For 12 crystals of three elements, the Fermi velocity and density of states near the Fermi level given here were obtained from calculations with PBEsol, performed in FLEUR MaX-R8.1. Prior to these calculations, the structures were relaxed with r2SCAN. The mean atomic mass requires no calculation of the crystal, since it is fixed by the chemical formula.

```
crystal           mean atomic mass (u)  mean Fermi velocity (×10⁵ m/s)  DOS within 0.2 eV of the Fermi level (states/eV per atom)
ZrNbNi2 (Pm)                      75.4                           1.882                                                       1.09
AlRu2W (Heusler)                 103.2                           2.395                                                       1.17
Ti2InN (R3m)                      56.1                           2.587                                                       0.58
LiMoSe2 (R-3m)                    65.2                           3.142                                                       0.77
ZrNbPt2 (Amm2)                   143.6                           3.736                                                       0.58
LaNi2Si (R-3m)                    71.1                           4.185                                                       0.72
Hf2GaC (R-3m)                    109.7                           6.071                                                       0.28
ZrTiN2 (R-3m)                     41.8                           6.721                                                       0.40
ZrTaC2 (R-3m)                     74.0                           7.149                                                       0.29
GaBC (P-6m2)                      30.8                           7.556                                                       0.27
HfTaC2 (P4/mmm)                   95.9                           7.930                                                       0.27
InAg2Au (P4/mmm)                 131.9                          12.072                                                       0.29
```

The values of the Fermi velocity span the interval between 1.882 ×10⁵ m/s, found for ZrNbNi2, and 12.072 ×10⁵ m/s, found for InAg2Au. A higher density of states near the Fermi level is, for the most part, accompanied by a lower Fermi velocity. InAg2Au and GaBC do not follow the tendency. The density of states near the Fermi level is 0.29 states/eV per atom for InAg2Au and 0.27 states/eV per atom for GaBC, so higher for InAg2Au, while the Fermi velocity of InAg2Au (12.072 ×10⁵ m/s) is higher than that of GaBC (7.556 ×10⁵ m/s).